# Outward shift of the neighbours, defect formation energy and maximum shift of a host atom: tin vacancies

This table holds calculated outward shift of the neighbours, defect formation energy and maximum shift of a host atom for 15 tin vacancies. The method is PBE, and the program is VASP.

```
crystal,crystal structure,defect,mean outward shift of neighbours (Å),defect formation energy (eV),max. shift of a host atom (Å)
Si2Sn,Imm2,"Sn vacancy, cell of 29 atoms",-0.385,3.22,0.7
Ge3SnSe3S,R3m,"Sn vacancy, cell of 31 atoms",0.010,0.67,0.6
MgCdSn2O6,R3,"Sn vacancy (site 2 of 2), cell of 39 atoms",0.279,10.10,0.5
Si3Ge5Sn2,I-4m2,"Sn vacancy, cell of 29 atoms",-0.390,2.00,0.4
CdSnO3,R-3,"Sn vacancy, cell of 29 atoms",0.237,10.28,0.3
Pt2SnTe6,P-3m1,"Sn vacancy, cell of 35 atoms",-0.159,1.36,0.2
ZrSnTe,P4/nmm,"Sn vacancy, cell of 23 atoms",-0.073,0.91,0.2
HfSi2SnO8,I-4m2,"Sn vacancy, cell of 47 atoms",0.126,11.68,0.2
SiSnC2,P3m1,"Sn vacancy (site 2 of 3), cell of 35 atoms",-0.012,5.00,0.2
Si2SnC3,P3m1,"Sn vacancy (site 2 of 2), cell of 35 atoms",-0.056,4.57,0.2
BaSnO3,cubic perovskite,"Sn vacancy, cell of 39 atoms",0.116,9.62,0.1
GeSn3O8,Immm,"Sn vacancy (site 2 of 2), cell of 23 atoms",0.065,11.29,0.1
CdPt2Sn,P-6m2,"Sn vacancy, cell of 31 atoms",0.038,2.94,0.1
Nb6SnPb,Pm-3,"Sn vacancy, cell of 31 atoms",-0.042,4.45,0.0
Nb3Sn,Pm-3n,"Sn vacancy, cell of 31 atoms",-0.038,4.34,0.0
```

- Crystals with a higher defect formation energy mostly have a larger outward shift of the neighbours too.
- Compare the Sn vacancy in Si2Sn and the Sn vacancy in Ge3SnSe3S. The defect formation energy of the Sn vacancy in Si2Sn is higher, 3.22 eV against 0.67 eV, but its outward shift of the neighbours is smaller: -0.385 Å against 0.010 Å.
- Of the crystals here, 5 contain oxygen. The defect formation energy averages 10.59 eV among them and 2.95 eV among the rest.
- The defect formation energy ranges from 0.67 eV for the Sn vacancy in Ge3SnSe3S up to 11.68 eV for the Sn vacancy in HfSi2SnO8.

The defects are neutral, and their energies are for atoms exchanged with the pure elements.